## Maximum atomic spin moment and gap between filled and empty levels across point defects in crystals that contain nitrogen

We ran DD-RSH-CAM calculations in VASP on 6 point defects in crystals that contain nitrogen, and what you see in the table are the resulting maximum atomic spin moment and gap between filled and empty levels. We took the structures as relaxed with r2SCAN and then ran the calculations on them.

```
crystal   crystal structure                      defect  max. spin moment of an atom (μB)  gap between filled and empty levels (eV)
MnCN2                  R-3m   P-doped, cell of 32 atoms                               4.6                                      3.30
AlN             zinc blende                    12.5% Co                               2.5                                      0.00
Hf3N4                 I-43d  Cr-doped, cell of 28 atoms                               2.8                                      0.35
CuCSN                   R3m  Mn-doped, cell of 32 atoms                               4.4                                      0.00
Si3Ge3N8                 R3  Bi-doped, cell of 28 atoms                               0.3                                      1.73
Si2N2O               Cmc2_1   V-doped, cell of 40 atoms                               1.0                                      5.94
```

Knowing the gap between filled and empty levels of a crystal in this table doesn't really tell you much about its maximum atomic spin moment.